For 16 crystals that contain lead, the table gives the minimum optical phonon frequency, elastic constant C11 and elastic constant C12 that MACE-MPA-0 calculations in MACE 0.3.16 yield. The formula alone fixes the mean atomic mass, so this column does not depend on the calculations.

```
crystal,structure,min. optical phonon at Γ (cm⁻¹),C11 (GPa),C12 (GPa),mean atomic mass (u)
HgPbTeS,R3m,10,32,24,142
SiSn2Pb7,R3m,13,41,25,172
Li6NiPb2,P-62m,22,53,14,57
Mg3PbS4,R3m,17,56,46,51
Zn5PbSe3S3,P3m1,12,76,48,72
Ba3PbS4,Pm-3m,-119,92,19,93
HfAg2PbO4,P-3m1,11,140,64,83
TaPb2BiO6,R-3,14,148,94,90
RuPbO4,P-42_1m,33,156,100,62
HfTi2Pb3O9,P4mm,14,181,83,69
Ba3Ta2PbO9,P-3m1,-101,185,71,75
CaPt3PbO8,R3m,70,196,113,74
TaAlPb2O6,Fm-3m,20,243,128,72
SrSn2PbO6,P4/mmm,-96,261,80,63
HfRuPb2O6,P4/mmm,-92,263,142,79
ZrNbPb2O6,Fm-3m,-133,265,104,69
```

- The elastic constant C11 and the elastic constant C12 tend to rise together: a higher elastic constant C11 usually comes with a higher elastic constant C12.
- Ba3Ta2PbO9 runs against this tendency: its elastic constant C11 is higher than that of TaPb2BiO6 (185 GPa against 148 GPa), yet its elastic constant C12 is lower (71 GPa against 94 GPa).
- On average, the elastic constant C11 is 204 GPa for the 10 crystals that contain oxygen and 58 GPa for the rest.
- The elastic constant C11 ranges from 32 GPa for HgPbTeS to 265 GPa for ZrNbPb2O6.
- Although the elastic constant C11 of SrSn2PbO6 (261 GPa) almost equals that of HfRuPb2O6 (263 GPa), their elastic constants C12 differ clearly: 80 GPa against 142 GPa.

We write imaginary phonon frequencies as negative values in the table. When one appears, the structure is not stable in the form shown. The results do not tell us whether each of these crystals can be made. Some are known only on paper.